Using UPET 0.3.1 with PET-MAD-S 1.6, we calculated the elastic constant C11 and volume per atom for 15 crystals of three elements. The table shows what came out.

```
crystal            C11 (GPa)  volume per atom (Å³)
ZrW2C3 (P-3m1)           473                  11.1
Al4SbAs3 (P-43m)          95                  24.5
Al4GaN5 (I-4)            331                  10.6
Hf5C2N3 (R-3m)           419                  12.0
AlGa4Sb5 (R3m)            92                  29.0
Cu3AsS3 (R3c)             85                  18.0
LuB2C2 (P4/mbm)          433                   9.8
Ag4AsF (R-3m)            107                  17.3
PtSnO2 (R-3m)            157                  14.4
HfTiAl4 (F-43m)          245                  16.4
Ga2PN (P-4m2)            237                  15.5
Ca2Ga3Pb3 (P-4m2)         47                  25.3
Nb3Mo2N5 (R-3m)          331                  10.6
HfV4C3 (P6_3/mmc)        277                  11.2
Nb4CN2 (I-4m2)           481                  12.3
```

AlGa4Sb5 has the largest volume per atom here, 29.0 Å³, while LuB2C2 has the smallest volume per atom, 9.8 Å³. The volume per atom and the elastic constant C11 mostly move in opposite directions here. Nb4CN2 and Al4GaN5 go against this. Although Nb4CN2 has the larger volume per atom of the two, 12.3 Å³ against 10.6 Å³, its elastic constant C11 is higher, 481 GPa against 331 GPa. The 5 crystals that contain carbon have a mean volume per atom of 11.3 Å³, the others one of 18.2 Å³.